We calculated volume per atom and band gap for 8 crystals that contain antimony with r2SCAN+D3(BJ) in VASP, and the results are collected in the table below.

```
crystal      structure  volume per atom (Å³)  band gap (eV)
SbSeI             Pnma                 32.06           1.64
Sc2BiSbTe6          Pm                 31.61           0.81
Sb6Te3Se4S2        P-1                 28.34           0.75
AlGaSbAs          P3m1                 25.46           0.74
Bi2Sb2Se3S3         Cm                 26.52           0.44
In3SbAsP            Cm                 29.15           0.18
InSbSe3           C2/m                 26.10           0.00
B5SbN6           P-6m2                 10.86           0.00
```

The volume per atom is largest for SbSeI, at 32.06 Å³, and smallest for B5SbN6, at 10.86 Å³. Sorting by band gap mostly sorts by volume per atom as well: crystals with a larger band gap generally show a larger volume per atom. Compare AlGaSbAs with In3SbAsP: AlGaSbAs has the larger band gap, 0.74 eV against 0.18 eV, and still its volume per atom is smaller, 25.46 Å³ against 29.15 Å³.